Basal-plane Drude plasma energy and density of states near the Fermi level across a set of crystals of three elements

I ran r2SCAN calculations in the unnamed code for 19 crystals of three elements, and the table gives the resulting basal-plane Drude plasma energy and density of states near the Fermi level.

| crystal | basal-plane Drude plasma energy (eV) | DOS within 0.2 eV of the Fermi level (states/eV per atom) |
|---|---|---|
| Y3Mg2Al (P-3m1) | 3.186 | 0.87 |
| Ti2CN (P-6m2) | 3.244 | 0.35 |
| Al2SbP (R-3m) | 6.715 | 0.33 |
| SrAl2Ga2 (P-3m1) | 5.133 | 0.46 |
| TaNbW2 (P4/mmm) | 7.990 | 0.68 |
| InCd2N (R-3m) | 5.376 | 0.35 |
| TiTaN2 (P-3m1) | 5.381 | 0.55 |
| AlCu2Ag (P-6m2) | 8.474 | 0.35 |
| WMoN (I4_1md) | 5.329 | 0.56 |
| Hf2Al3Ir (R-3m) | 3.938 | 0.52 |
| Ag2AuSb (P3m1) | 8.751 | 0.32 |
| V2GeC (R3m) | 4.276 | 0.65 |
| Ti2RuMo (P4/mmm) | 6.844 | 0.77 |
| LiCd2P2 (I4/mmm) | 2.277 | 0.38 |
| CaGaC (P4/nmm) | 4.754 | 0.77 |
| TaSi2C3 (P3m1) | 2.603 | 0.34 |
| Pt2WMo (P4/mmm) | 6.686 | 0.78 |
| NbRuGe (P-6m2) | 4.795 | 0.47 |
| GaCuAg (P3m1) | 8.793 | 0.29 |

The density of states near the Fermi level ranged from 0.29 states/eV per atom for GaCuAg up to 0.87 states/eV per atom for Y3Mg2Al. The basal-plane Drude plasma energy did not follow the density of states near the Fermi level in any clear way here. Averaged over the 3 crystals that contain silver, the density of states near the Fermi level was 0.32 states/eV per atom. For the others the mean was 0.55 states/eV per atom.